# A table of maximum shift of a host atom and defect formation energy for point defects in crystals that contain arsenic

For 11 point defects in crystals that contain arsenic, the maximum shift of a host atom and defect formation energy were calculated with PET-OMAD-S, using UPET. The results are gathered in the table below.

\begin{tabular}{lrrrr}
\hline
crystal & crystal structure & defect & max. shift of a host atom (Å) & defect formation energy (eV) \\
\hline
Ga2SbAs & R3m & Sb vacancy, cell of 27 atoms & 0.650 & 2.06 \\
Al3GaAs2P2 & Cm & Al-on-Ga antisite, cell of 32 atoms & 0.008 & -0.30 \\
Ga5SbAs4 & Cm & Ga-on-As antisite (site 2 of 4), cell of 30 atoms & 0.058 & 1.75 \\
GaIn6As7 & Cm & Ga interstitial, cell of 29 atoms & 0.105 & 1.54 \\
BeSnAsP & Cc & P vacancy, cell of 31 atoms & 0.437 & 1.97 \\
CuAsS & Pnma & Ar interstitial, cell of 25 atoms & 1.956 & 3.04 \\
Ga5In3As8 & Amm2 & Ga vacancy (site 3 of 3), cell of 31 atoms & 0.349 & 3.02 \\
Al2In3AsP4 & Cm & P interstitial, cell of 31 atoms & 0.914 & 2.54 \\
Al6Sb2AsP3 & C2 & P-on-Sb antisite, cell of 36 atoms & 0.219 & -1.02 \\
RbCd4As3 & R-3m & Cd-on-As antisite (8-fold site), cell of 32 atoms & 0.068 & 0.92 \\
GaInAs2 & R3m & In-on-Ga antisite, cell of 28 atoms & 0.139 & 0.12 \\
\hline
\end{tabular}

There is a tendency in the table for the maximum shift of a host atom to be larger where the defect formation energy is higher. The Ga-on-As antisite in Ga5SbAs4 and the P-on-Sb antisite in Al6Sb2AsP3 are one example that goes against this tendency. The Ga-on-As antisite in Ga5SbAs4 has the higher defect formation energy (1.75 eV against -1.02 eV), but its maximum shift of a host atom is smaller: 0.058 Å against 0.219 Å. The mean defect formation energy is 0.41 eV for the 3 crystals that contain aluminium, and 1.80 eV for those that do not.

Here we consider neutral defects only, and the energies assume that atoms are exchanged with the pure elements.